Calculated densities of states near the Fermi level of crystals of space group R-3m that contain carbon

10 crystals of space group R-3m that contain carbon listed. Their densities of states near the Fermi level were calculated with optB88-vdW, run in CP2K. Crystal structures: relaxed with r2SCAN first. The values here were calculated on those. Mean atomic mass is not a calculated result. It follows from the formula.

```
crystal,DOS within 0.2 eV of the Fermi level (states/eV per atom),mean atomic mass (u)
Hf2Nb2CN3,0.34,75
ZrNbC2,0.32,52
Ti5Al2C3,0.34,33
Zr2CN,0.26,52
Hf3Nb2C5,0.30,78
Zr5Al2C3,0.30,55
Hf2Mo2CN3,0.45,75
Hf2Ti2CN3,0.32,63
Ti2CN,0.34,30
Zr2Hf2CN3,0.29,74
```

The density of states near the Fermi level of Hf2Mo2CN3 is the highest here, 0.45 states/eV per atom. That of Zr2CN is the lowest, 0.26 states/eV per atom. Mean atomic mass and density of states near the Fermi level do not follow each other here in any clear way.